The following table gives minimum direct gaps for 10 crystals of three elements, as calculated by VASP at the PBE0 level. The calculations use structures previously relaxed with PBEsol. Mean atomic mass is derived from the formula, not from the calculations.

```
crystal	structure	mean atomic mass (u)	minimum direct gap (eV)
NbInC2	P6_3mc	58	2.615
ZrHfO4	P2_1/m	56	6.890
Li6MgCl8	Fm-3m	23	8.309
SnSiO4	Pmmm	35	4.319
InAlN2	P3m1	42	2.788
Sc2GeTe4	I-4m2	96	1.392
Ta2Te2Se9	Fdd2	102	1.665
MgTiO3	R3c	24	5.988
TiSi3O8	P-43m	22	5.062
Ti3GeO8	C2	29	5.966
```

- A higher mean atomic mass mostly goes with a smaller minimum direct gap.
- One exception: mean atomic mass is 56 u for ZrHfO4 and 22 u for TiSi3O8, while minimum direct gap is 6.890 eV for ZrHfO4 and 5.062 eV for TiSi3O8, so the minimum direct gap of ZrHfO4 is larger despite its higher mean atomic mass.
- Crystals that contain oxygen (5 entries) have a mean minimum direct gap of 5.645 eV, the others one of 3.354 eV.
- Minimum direct gap ranges from 1.392 eV for Sc2GeTe4 to 8.309 eV for Li6MgCl8.